## Minimum direct gaps of crystals that contain strontium from calculation

The following table gives calculated values of minimum direct gaps for 9 crystals that contain strontium. The calculations were carried out in VASP 6.6.1 at the SCAN level. As a preliminary step, the crystal structures had been relaxed with PBE, and these structures were then used unchanged. The mean atomic mass is included for comparison. It follows from the formula and is not an outcome of the calculations.

```
crystal             minimum direct gap (eV)  mean atomic mass (u)
SrHfO3 (Imma)                          4.55                 62.82
BaSrHf2O6 (P4/mmm)                     4.42                 67.79
Sr2ZrSnO6 (P4/mmm)                     3.40                 48.12
Sr2HfSnO6 (P4/mmm)                     3.37                 56.84
SrZrTiPbO6 (F-43m)                     2.86                 52.99
Sr2TiSnO6 (P4/mmm)                     2.74                 43.78
SrTi2PbO6 (I-42m)                      2.28                 48.65
SrCu2O2 (I4_1/amd)                     2.06                 49.34
SrCaSn2O6 (P4/mmm)                     1.87                 46.11
```

Crystals with a larger minimum direct gap tend to have a higher mean atomic mass as well, although the trend is not strict. An exception to the trend appears when Sr2ZrSnO6 is compared with SrZrTiPbO6. The minimum direct gap of Sr2ZrSnO6, 3.40 eV, is larger than that of SrZrTiPbO6, 2.86 eV, and still its mean atomic mass is lower, 48.12 u against 52.99 u. The series Sr2TiSnO6 2.74 eV, Sr2ZrSnO6 3.40 eV, Sr2HfSnO6 3.37 eV differs only in one element, which moves down a group of the periodic table, but the minimum direct gap follows no steady trend along it.